14 crystals that contain hydrogen. Columns: minimum optical phonon frequency, maximum zone-centre phonon frequency without LO shift and mean nearest-neighbour distance. Values calculated with PBE+D3(BJ), run in VASP 6.6.1.

```
crystal      structure  min. optical phonon at Γ (cm⁻¹)  max. phonon at Γ, no LO shift (cm⁻¹)  mean nearest-neighbour distance (Å)
Cs3HI2          P4/mmm                              -52                                   516                               3.4718
Rb3HI2          P4/mmm                              -60                                   580                               3.2682
SrHI            P4/nmm                               67                                   883                               2.7938
SrHCl           P4/nmm                              100                                   961                               2.6675
LaH2          fluorite                              834                                   969                               2.4228
Ga3P3H2            R3m                               58                                  2363                               1.8869
KH2N          P4_2/ncm                               47                                  3347                               1.4810
HgH4C4N2Cl2       C2/m                               58                                  3118                               1.4765
NaHO            P2_1/m                             -261                                  3688                               1.4217
AgH2N         P4_2/ncm                             -187                                  3257                               1.3979
LiHO            P2_1/m                              192                                  3706                               1.2971
LiH2N             Fddd                              -86                                  3418                               1.2805
MgB2H8           P-3m1                             -325                                  2609                               1.2728
MgH2O2           P-3m1                              284                                  3749                               1.1961
```

Range of maximum zone-centre phonon frequency without LO shift: from 516 cm⁻¹ for Cs3HI2 to 3749 cm⁻¹ for MgH2O2. Crystals with a higher maximum zone-centre phonon frequency without LO shift mostly have a smaller mean nearest-neighbour distance. NaHO vs MgB2H8: the maximum zone-centre phonon frequency without LO shift of NaHO is higher (3688 cm⁻¹ vs 2609 cm⁻¹), its mean nearest-neighbour distance larger (1.4217 Å vs 1.2728 Å). Contrary to the trend.

Where the phonon table shows a negative frequency, the frequency is imaginary, and the structure is not stable in the form listed.